This section reports the Fermi velocity, Debye temperature and elastic constant C44 of 10 crystals of space group F-43m. The values were calculated with VASP, using PBEsol.

| crystal | mean Fermi velocity (×10⁵ m/s) | elastic Debye temperature (K) | C44 (GPa) |
|---|---|---|---|
| LiTiFePt | 2.5 | 330.02 | 63.32 |
| TiAlIrW | 3.2 | 351.51 | 114.79 |
| LuAlNiRe | 4.0 | 265.90 | 57.25 |
| MnFePdSi | 4.2 | 425.61 | 99.96 |
| MgZrGaRu | 4.4 | 315.58 | 69.38 |
| KMg2Ga | 6.0 | 202.88 | 10.47 |
| Na2AlIn | 6.4 | 261.32 | 22.88 |
| LiInPtSn | 8.4 | 190.33 | 36.19 |
| Li2AlAg | 10.0 | 367.26 | 52.22 |
| Li2CuSn | 10.1 | 348.33 | 59.13 |

A broad positive relation between elastic constant C44 and Debye temperature is observed: a higher elastic constant C44 mostly goes with a higher Debye temperature. A counterexample is MgZrGaRu, whose elastic constant C44 (69.38 GPa) is higher than that of Li2AlAg (52.22 GPa) but whose Debye temperature (315.58 K) is lower than the value for Li2AlAg (367.26 K). The Debye temperatures range from 190.33 K for LiInPtSn to 425.61 K for MnFePdSi.